Below are calculated values of the band gaps for 12 crystals of space group I-4. The method throughout was PBE, run in GPAW. The crystal structures had been relaxed beforehand with r2SCAN. No calculation was needed for the mean atomic mass, which is fixed by the formula. Measured band gaps are usually larger than those obtained with PBE.

```
crystal     mean atomic mass (u)  band gap (eV)
Si2Ge4SnPb                    84          0.000
Cd4HgTe5                     129          0.395
Zn4HgTe5                     110          0.821
Al4SbAs2P                     51          1.084
Ga2HgS4                       67          1.694
Be4HgTe5                      87          1.976
Al2CdSe4                      69          2.113
Na2HgI4                      108          2.337
SnSiO4                        35          3.374
LaScTaNbO8                    49          3.511
LaScTa2O8                     56          3.830
SiGeO4                        27          4.926
```

Taken across the table, the crystals with the larger band gap mostly show the lower mean atomic mass. Na2HgI4 goes against this: its band gap is larger than that of Al4SbAs2P (2.337 eV against 1.084 eV), yet its mean atomic mass is higher (108 u against 51 u).